### Formation energy, mean nearest-neighbour distance and density of crystals that contain ruthenium

Calculated with PET-OMat-S in UPET 0.3.1: formation energy, mean nearest-neighbour distance and density for 10 crystals that contain ruthenium. Mean atomic mass is not a calculated result. It follows from the formula.

```
crystal     structure  formation energy (eV/atom)  mean nearest-neighbour distance (Å)  mean atomic mass (u)  density (g/cm³)
TiPtRuSi2       I-4m2                       -0.63                                 2.46                  80.0              8.7
HfTiNbRuN4       P2/m                       -0.97                                 2.18                  59.5              9.3
ZrVRuN3           P-6                       -0.41                                 2.09                  47.5              7.3
Ru5Mo3           Pmm2                        0.01                                 2.69                  99.2             11.4
RuMoN2          P-3m1                        0.04                                 2.16                  56.3              9.4
Co6Ru            C2/m                        0.10                                 2.48                  65.0              9.5
CuRu        CsCl type                        0.44                                 2.56                  82.3             10.6
CoRu        CsCl type                        0.33                                 2.53                  80.0             10.6
HfTiRuN3         P3m1                       -1.03                                 2.14                  61.6              9.8
CrRu6Mo          Pmm2                        0.00                                 2.65                  94.3             11.4
```

Mean nearest-neighbour distance tends to be larger where mean atomic mass is higher. One exception: the mean atomic mass of TiPtRuSi2 is higher than that of Co6Ru, 80.0 u against 65.0 u, yet its mean nearest-neighbour distance, 2.46 Å, is smaller than 2.48 Å.